Calculations with SevenNet-l3i5 in SevenNet were carried out for 9 crystals of three elements, and the resulting Young's modulus and formation energy are collected in the table. Unlike the other columns, the mean atomic mass is taken from the formula rather than from the calculations.

| crystal | Young's modulus (GPa) | formation energy (eV/atom) | mean atomic mass (u) |
|---|---|---|---|
| LaWSb3 (Pbcm) | 68 | -0.3729 | 137.61 |
| CuAuSn2 (Pnnm) | 49 | -0.0947 | 124.48 |
| GaInSb2 (R-3m) | 36 | 0.0136 | 107.02 |
| GdNbSe4 (C2/c) | 49 | -1.1140 | 94.34 |
| ScTaGe4 (F222) | 144 | -0.3800 | 86.07 |
| Hf2CrN3 (P-3m1) | 292 | -1.3316 | 75.17 |
| Ba2SrO3 (P-3m1) | 100 | -2.5599 | 68.38 |
| Fe3Se2S (P-3m1) | 52 | -0.1363 | 59.59 |
| YSc2N3 (P2/m) | 298 | -1.8159 | 36.81 |

Young's modulus and formation energy run roughly against each other: the crystals with a higher Young's modulus mostly have a lower formation energy. An exception is found for LaWSb3 and GdNbSe4: LaWSb3 has the higher Young's modulus of the two (68 GPa against 49 GPa), yet its formation energy is higher (-0.3729 eV/atom against -1.1140 eV/atom). A further exception is found for Hf2CrN3 and Ba2SrO3: Hf2CrN3 has the higher Young's modulus of the two (292 GPa against 100 GPa), yet its formation energy is higher (-1.3316 eV/atom against -2.5599 eV/atom). In terms of Young's modulus, YSc2N3 comes out on top with 298 GPa, and GaInSb2 at the bottom with 36 GPa.